## Calculated elastic constant C44, shear modulus and mean nearest-neighbour distance of crystals of space group P3m1

Consider the following 9 crystals of space group P3m1. Their elastic constant C44, shear modulus and mean nearest-neighbour distance were calculated using UPET at the PET-MAD-S 1.6 level, and the results are given in the table.

| crystal | C44 (GPa) | shear modulus (GPa) | mean nearest-neighbour distance (Å) |
|---|---|---|---|
| Al3GaIn2N6 | 74 | 90.0 | 1.936 |
| Hg4Se3S | 13 | 14.5 | 2.641 |
| Al5InSb4As2 | 26 | 28.2 | 2.583 |
| SiGe3Pb2 | 22 | 24.1 | 2.599 |
| AlCuAgIr | 49 | 68.0 | 2.572 |
| Si5Ge6Sn | 37 | 41.8 | 2.424 |
| Mg5HgTe4Se2 | 11 | 13.2 | 2.693 |
| Zr2MoCN2 | 145 | 121.1 | 2.212 |
| Pb2SbCl | 1 | 3.3 | 3.059 |

Looking down the elastic constant C44 column, the values run from 1 GPa for Pb2SbCl up to 145 GPa for Zr2MoCN2. The ranking by shear modulus and the ranking by elastic constant C44 agree in every place.